**Outward shift of the neighbours, defect formation energy and maximum shift of a host atom of lithium vacancies from calculation**

The following table summarizes the outward shift of the neighbours, defect formation energy and maximum shift of a host atom calculated for 13 lithium vacancies, where every calculation used MACE-MPA-0 in MACE.

| crystal | crystal structure | defect | mean outward shift of neighbours (Å) | defect formation energy (eV) | max. shift of a host atom (Å) |
|---|---|---|---|---|---|
| LiPd2Sb | Heusler | Li vacancy, cell of 31 atoms | 0.008 | 1.46 | 0.02 |
| LiIn2Pt | Heusler | Li vacancy, cell of 31 atoms | −0.086 | 0.28 | 0.09 |
| Li6BrClO2 | P4/mmm | Li vacancy (10-fold site), cell of 29 atoms | 0.125 | 2.85 | 0.13 |
| Li2Mg4NiPt | R-3m | Li vacancy, cell of 31 atoms | −0.108 | 0.50 | 0.13 |
| CaLiP | P-62m | Li vacancy, cell of 26 atoms | −0.009 | 1.24 | 0.16 |
| Li2S | I4/mmm | Li vacancy, −1% biaxial strain in the (001) plane, cell of 47 atoms | 0.124 | 0.12 | 0.19 |
| RbLi6BiO6 | R-3m | Li vacancy, cell of 27 atoms | 0.142 | 3.58 | 0.19 |
| LiC | Immm | Li vacancy, cell of 31 atoms | 0.073 | 2.16 | 0.21 |
| Li2AuGe | F-43m | Li vacancy (next to 4 Ge and 4 Li), cell of 31 atoms | −0.144 | 0.83 | 0.23 |
| Li2SnN2 | P-3m1 | Li vacancy, cell of 44 atoms | −0.074 | 1.16 | 0.27 |
| Li7Pb2 | Cmmm | Li vacancy (site 1 of 6), cell of 35 atoms | −0.174 | 0.29 | 0.30 |
| Li14P2N6O3 | P-3 | Li vacancy (9-fold site), cell of 24 atoms | −0.062 | 0.84 | 0.36 |
| NaLiAg2O2 | C2/c | Li vacancy, cell of 23 atoms | 0.314 | 3.03 | 0.46 |

The highest defect formation energy in the table is found for the Li vacancy in RbLi6BiO6, at 3.58 eV, and the lowest for the Li vacancy in Li2S, at 0.12 eV. A larger outward shift of the neighbours is mostly found in crystals whose defect formation energy is also higher. For the Li vacancy in Li2SnN2 and the Li vacancy in Li2S the tendency does not hold. With 1.16 eV, the defect formation energy of the Li vacancy in Li2SnN2 is higher than the 0.12 eV of the Li vacancy in Li2S, yet its outward shift of the neighbours, −0.074 Å, is smaller than 0.124 Å. For the 4 crystals that contain oxygen, the mean defect formation energy amounts to 2.58 eV, whereas the other crystals have a mean of 0.89 eV.